With PBE+D3(BJ) in GPAW, the change in volume per atom and distance to the site's neighbours were calculated for 9 germanium-doped crystals. The results are listed in the table.

```
crystal,crystal structure,defect,change in volume (%),mean distance to neighbours (Å)
Bi2Sb2Te5S,Cm,"Ge-doped, cell of 30 atoms",-1.457,2.9812
GaTlTeSe,P-6m2,"Ge-doped, cell of 32 atoms",0.062,2.6589
Ga2TeSe,P6_3mc,"Ge-doped, cell of 32 atoms",-0.662,2.6294
Ga4Te3S,P3m1,"Ge-doped, −2% biaxial strain in the (0001) plane, cell of 32 atoms",-0.639,2.6174
Ga3InSe4,P3m1,"Ge-doped, cell of 32 atoms",0.507,2.5474
As4P,Cm,"Ge-doped, cell of 30 atoms",-0.361,2.5304
Ga4Te2SeS,P3m1,"Ge-doped, cell of 32 atoms",0.470,2.5194
Al4TeSeS2,P3m1,"Ge-doped, cell of 32 atoms",-0.272,2.5191
AlGaSeS,P3m1,"Ge-doped, cell of 32 atoms",0.552,2.4608
```

A tendency is seen between distance to the site's neighbours and change in volume per atom. Where the distance to the site's neighbours is larger, the change in volume per atom is mostly smaller. One exception is Ge-doped Ga3InSe4 compared with Ge-doped Al4TeSeS2: Ge-doped Ga3InSe4 has the larger distance to the site's neighbours of the two (2.5474 Å against 2.5191 Å), yet its change in volume per atom is larger (0.507 % against -0.272 %).

A close pair in distance to the site's neighbours is formed by Ge-doped As4P and Ge-doped Ga4Te2SeS, with 2.5304 Å and 2.5194 Å. In change in volume per atom they are clearly apart: -0.361 % and 0.470 %. Of all entries, the distance to the site's neighbours of Ge-doped Bi2Sb2Te5S is largest (2.9812 Å). That of Ge-doped AlGaSeS is smallest (2.4608 Å).